### Debye temperature and bulk modulus of crystals that contain gallium

SevenNet 0.13.0 calculations with SevenNet-0 gave the Debye temperature and bulk modulus of the 11 crystals that contain gallium tabulated below. Mean atomic mass is derived from composition and is not a calculated result.

| crystal | structure | elastic Debye temperature (K) | mean atomic mass (u) | bulk modulus (GPa) |
|---|---|---|---|---|
| GaRu3 | Cu3Au type | 177 | 93.23 | 254.5 |
| Zn3AlGaO6 | R3m | 438 | 35.35 | 157.6 |
| Zn2GaNO2 | Cmc2_1 | 436 | 41.08 | 139.5 |
| Zr6Ga2Pt | P-62m | 125 | 97.99 | 101.2 |
| Na2GaCoO4 | P-3m1 | 445 | 29.83 | 87.1 |
| AlGa2InS6 | R3 | 269 | 47.36 | 73.5 |
| Al2Ga4As3P3 | P-4m2 | 332 | 54.21 | 72.5 |
| GaAs | NiAs type | 118 | 72.32 | 64.0 |
| Ga5InAs5P | P1 | 261 | 72.42 | 58.2 |
| AlGa4SbAs4 | R3m | 246 | 72.73 | 53.2 |
| Ga4P3F3 | Cm | 268 | 42.88 | 46.7 |

Of these crystals, Na2GaCoO4 has the highest Debye temperature, at 445 K, and GaAs the lowest Debye temperature, at 118 K. Where the Debye temperature is higher, the mean atomic mass is mostly lower. The tendency fails for GaRu3 compared with GaAs: Debye temperature 177 K against 118 K, yet mean atomic mass 93.23 u against 72.32 u, so its mean atomic mass is higher despite its higher Debye temperature.

Not all of these crystals need be makeable. Calculations of this kind do not decide that, and some exist only on paper.